Computed volume per atom and band gap across crystals that contain sulfur

What follows is a table of volume per atom and band gap for 11 crystals that contain sulfur, computed with PBEsol in VASP 6.6.1.

| crystal | volume per atom (Å³) | band gap (eV) |
|---|---|---|
| Ni3SeS (P3) | 13.693 | 0.0 |
| TaNbS5 (Cm) | 24.709 | 0.0 |
| ZrPtSn3S7 (I4mm) | 22.826 | 0.0 |
| HfTiS2 (Imm2) | 15.582 | 0.0 |
| Cu4BiAs2PS4 (Pm) | 19.519 | 0.0 |
| W2MoS8O (Cmmm) | 26.111 | 0.0 |
| MoSO6 (P42_12) | 13.400 | 0.3 |
| ZnGeCS (P3m1) | 14.955 | 1.2 |
| ZnAg2SiS4 (I-4) | 20.161 | 1.6 |
| Mg8TeSeS6 (Cm) | 24.117 | 1.8 |
| AlGaTeS2 (Cc) | 25.005 | 1.9 |

In this table, volume per atom and band gap don't appear to be related in any clear way. The largest volume per atom in the table belongs to W2MoS8O at 26.111 Å³, and the smallest to MoSO6 at 13.400 Å³.